### Density and mean nearest-neighbour distance across a set of crystals that contain zinc

For this report, 15 crystals that contain zinc were studied. Their density and mean nearest-neighbour distance, as calculated with PET-MAD-S 1.6 in UPET, are shown in the table. The column with the mean atomic mass follows from the formula alone and is not a calculated result.

| crystal | structure | density (g/cm³) | mean nearest-neighbour distance (Å) | mean atomic mass (u) |
|---|---|---|---|---|
| ZnAu2SiS4 | I-4 | 6.3 | 2.262 | 77.0 |
| MgZn3O4 | P-43m | 5.0 | 1.969 | 35.6 |
| Zn3CdTe4 | P-4m2 | 5.7 | 2.674 | 102.4 |
| Zn4GaInOs2 | R-3m | 11.7 | 2.601 | 103.3 |
| MgZnCdHgSe4 | Aem2 | 5.6 | 2.528 | 89.8 |
| Zn5Hg3Se8 | Pm | 6.4 | 2.494 | 97.5 |
| LiZnN | P-43m | 4.8 | 2.127 | 28.8 |
| Lu2ZnO4 | I4/mmm | 9.6 | 2.002 | 68.5 |
| Zn6TeSeS4 | P3m1 | 4.7 | 2.363 | 60.6 |
| Sc3Zn2AlO8 | R-3m | 4.4 | 1.984 | 30.0 |
| MgZnSi2N4 | Pc | 4.0 | 1.818 | 25.2 |
| Zn4TeSe3 | P3m1 | 5.4 | 2.475 | 78.3 |
| ZnSiO3 | R-3 | 5.3 | 1.810 | 28.3 |
| Zn2GeSnAs4 | I-4 | 5.4 | 2.472 | 77.7 |
| Zn3CdTe2Se2 | Fmm2 | 5.5 | 2.547 | 90.2 |

The mean nearest-neighbour distance ranges from 1.810 Å for ZnSiO3 up to 2.674 Å for Zn3CdTe4. When the crystals are compared, those with a higher mean atomic mass usually also show a larger mean nearest-neighbour distance, though there may be exceptions. An exception is MgZn3O4: its mean atomic mass is higher than that of LiZnN (35.6 u against 28.8 u), yet its mean nearest-neighbour distance is smaller (1.969 Å against 2.127 Å).